Defect formation energy and maximum gap near the Fermi level for a set of point defects in crystals that contain nitrogen

This table gives calculated defect formation energy and maximum gap near the Fermi level for 11 point defects in crystals that contain nitrogen. The method is HSE06, and the calculations were done in VASP 6.6.1.

```
crystal,crystal structure,defect,defect formation energy (eV),max. gap near the Fermi level (eV)
Si3Sn3N8,C2,"N vacancy (site 3 of 4), cell of 27 atoms",3.194,1.205
Si5SnN8,Pm,"N vacancy (site 4 of 8), cell of 27 atoms",1.800,1.623
Ga2B3N5,Cm,"N vacancy (site 2 of 5), cell of 29 atoms",3.023,1.804
ZrSi3Ge2N8,Cc,"Ge interstitial, cell of 29 atoms",3.724,2.292
HC2N3,Cmc2_1,"N interstitial, cell of 49 atoms",7.455,2.367
Y2CN2O2,P6_3/mmc,"C vacancy, cell of 41 atoms",3.617,2.773
SiGe4SnN8,I-4,"Si-on-Ge antisite, cell of 28 atoms",-2.323,3.284
PdN2O6,–,"O vacancy (site 1 of 3), sheet, cell of 35 atoms",0.733,3.642
SrN6,Fddd,"O interstitial, cell of 57 atoms",0.881,3.867
AlBN2,R3m,"B-on-Al antisite, cell of 52 atoms",-0.008,4.513
LiH3C3N3ClO3,R3m,"O vacancy, cell of 27 atoms",4.299,4.927
```

Sorted by maximum gap near the Fermi level, the crystals show no orderly pattern in their defect formation energies. The defects are neutral. Their energies are for atoms exchanged with the pure elements.